Calculations with r2SCAN in VASP gave the net spin moments per atom listed here. The table holds 8 crystals of space group Im-3. These calculations start from structures relaxed with PBE+U. Unlike the other columns, the mean atomic mass is not computed. The formula gives it.

```
crystal      net moment per atom (μB)  mean atomic mass (u)
LiCr4Co3O12                       0.2                    29
CaTi4Co3O12                       0.5                    30
CaCr3Co4O12                       0.8                    31
CaMn3Co4O12                       0.9                    32
Mn5Ni3O12                         0.1                    32
Cr3Co4CuO12                       0.3                    32
MgNi3Ir4O12                       0.5                    58
SrCr3Bi4O12                       0.2                    64
```

CaMn3Co4O12 has the largest net spin moment per atom, at 0.9 μB. Mn5Ni3O12 has the smallest, at 0.1 μB. Sorting by mean atomic mass gives no clear order in net spin moment per atom. The two look unrelated in this set. 3 crystals here contain calcium. Their mean net spin moment per atom is 0.7 μB. For the others, it is 0.3 μB.